A table of density and volume per atom for crystals that contain oxygen

Here we look at 15 crystals that contain oxygen. For each one, SevenNet-l3i5 calculations in SevenNet 0.13.0 gave the density and volume per atom shown in the table.

```
crystal	density (g/cm³)	volume per atom (Å³)
KGaSiO4 (P6_3)	3.089	15.427
NaSc2AuO4 (C2/m)	5.399	14.373
La3Re2O10 (C2/m)	7.668	13.702
Sr3ZrTi2O9 (P4/mmm)	4.986	13.184
Ce3ZrO8 (C2/m)	6.795	13.025
NaNbO3 (R3c)	4.323	12.590
TeO3 (Pnma)	5.883	12.392
YTaO4 (P2_1)	7.530	12.269
La2TiNiO6 (P4/mmm)	6.546	12.185
GeSn3O8 (Immm)	6.471	11.906
MgTaNbO6 (P-42_1m)	6.145	11.835
Cu2O (antifluorite)	6.775	11.691
TiSnO4 (Cmmm)	5.465	11.677
Zr2SiGeO8 (Cmmm)	5.140	11.068
MgFeO2 (P4/mmm)	4.721	9.861
```

Knowing the density of a crystal here tells you little about its volume per atom. To find a density, divide the mean atomic mass in u by the volume per atom in Å³, then multiply by 1.6605. The result is in g/cm³. KGaSiO4 has the largest volume per atom, 15.427 Å³, and MgFeO2 the smallest, 9.861 Å³.